## Table of volume per atom, minimum optical phonon frequency, electron mean free path at 300 K and basal-plane Drude plasma energy for crystals of space group P4/nmm

Calculations with r2SCAN in the unnamed code gave the volume per atom, minimum optical phonon frequency, electron mean free path at 300 K and basal-plane Drude plasma energy shown below for 6 crystals of space group P4/nmm.

```
crystal  volume per atom (Å³)  min. optical phonon at Γ (cm⁻¹)  electron mean free path at 300 K (nm)  basal-plane Drude plasma energy (eV)
ZrAg                    20.01                              125                                   8.62                                 4.637
PtRh                    14.52                               84                                   6.28                                 7.825
PtRu                    14.39                               90                                   7.54                                 8.372
TiCu                    14.11                              180                                   6.29                                 4.616
TaNbN                   13.09                               99                                   4.55                                 6.402
TiTaN                   12.59                              106                                   5.33                                 4.087
```

Sorting by volume per atom shows a tendency: a larger volume per atom is usually paired with a longer electron mean free path at 300 K. Compare PtRh and PtRu. The volume per atom is 14.52 Å³ for PtRh and 14.39 Å³ for PtRu, and the electron mean free path at 300 K is 6.28 nm for PtRh and 7.54 nm for PtRu. The crystal with the larger volume per atom thus has the shorter electron mean free path at 300 K, against the tendency. Of all entries, ZrAg has the longest electron mean free path at 300 K (8.62 nm). The shortest belongs to TaNbN (4.55 nm).